# Band gaps of crystals of space group R3m that contain sulfur

For 7 crystals of space group R3m that contain sulfur, band gaps were computed at the r2SCAN+rVV10 level with VASP 6.6.1, as listed below. Structures were relaxed beforehand with PBEsol. Mean atomic mass needs no calculation. The formula fixes it.

```
crystal  band gap (eV)  mean atomic mass (u)
Hg2TeS             0.0                   140
SnPbTeS            0.2                   121
Cd2TeS             0.4                    96
ZnHgSeS            0.2                    94
GaCuTeS            0.2                    73
Zn2TeS             0.8                    73
Zn4HgS5            1.4                    62
```

Zn4HgS5 has the largest band gap in the table, 1.4 eV, and Hg2TeS the smallest, 0.0 eV. As a rule, the entries with higher mean atomic masses show smaller band gaps. Counterexample: Cd2TeS, mean atomic mass 96 u, band gap 0.4 eV, against GaCuTeS, mean atomic mass 73 u, band gap 0.2 eV. The mean atomic mass is higher for Cd2TeS, the band gap larger. The series Zn2TeS 0.8 eV, Cd2TeS 0.4 eV, Hg2TeS 0.0 eV shows the band gap falling steadily down the group.